For 12 crystals that contain antimony, we calculated densities of states near the Fermi level with r2SCAN+rVV10 as implemented in VASP 6.6.1, and the results are collected below. For the structures, we relied on a prior relaxation with rev-vdW-DF2. The mean atomic mass in the table is not a calculated result: it follows directly from the chemical formula.

| crystal | DOS within 0.2 eV of the Fermi level (states/eV per atom) | mean atomic mass (u) |
|---|---|---|
| In3Sb2N (Immm) | 0.325 | 100.33 |
| InBSb2 (Pmma) | 0.288 | 92.29 |
| AlAgSb2Se5 (P3m1) | 0.135 | 85.91 |
| Ga2SbBr (P-6m2) | 0.205 | 85.28 |
| Ga3Sb2N (Immm) | 0.270 | 77.78 |
| SiSbBr (P3m1) | 0.283 | 76.58 |
| AlGa3Sb2P2 (Cm) | 0.294 | 67.70 |
| Al2SbBr (P-6m2) | 0.208 | 63.91 |
| AlGaSbP (R3m) | 0.018 | 62.36 |
| Cr2SbP2 (P6_3/mmc) | 0.897 | 57.54 |
| Al2SbF (P-6m2) | 0.387 | 48.68 |
| AlB3Sb2N2 (Pmm2) | 0.093 | 41.37 |

There is no obvious pattern linking the density of states near the Fermi level to the mean atomic mass in these results. At one end of the density of states near the Fermi level range we find Cr2SbP2 with 0.897 states/eV per atom, and at the other end AlGaSbP with 0.018 states/eV per atom.